Overview of the elastic constant C11, electronic permittivity and effective electron mass of crystals that contain oxygen

Using VASP with PBEsol, I obtained the elastic constant C11, electronic permittivity and effective electron mass of 6 crystals that contain oxygen, listed in the table below.

| crystal | structure | C11 (GPa) | electronic relative permittivity | electron mass (mₑ) |
|---|---|---|---|---|
| Mg4SiSnO8 | F-43m | 245 | 3.394 | 0.33 |
| HfO2 | P4_2/mnm | 284 | 4.724 | 0.73 |
| Rb3As5O9 | P31m | 30 | 3.125 | 0.62 |
| K2TaPO6 | Fm-3m | 417 | 4.911 | 0.71 |
| ZrSi2SnO8 | I-4m2 | 379 | 4.088 | 0.43 |
| MgAg2C2O6 | R-3 | 175 | 3.733 | 0.59 |

In this set, the elastic constant C11 is highest for K2TaPO6 and lowest for Rb3As5O9. The elastic constant C11 and the electronic permittivity mostly rise together in this table: a higher elastic constant C11 usually goes with a higher electronic permittivity. The tendency does not hold for Mg4SiSnO8 and MgAg2C2O6. The elastic constant C11 of Mg4SiSnO8 is higher (245 GPa, against 175 GPa for MgAg2C2O6). Its electronic permittivity is lower (3.394, against 3.733).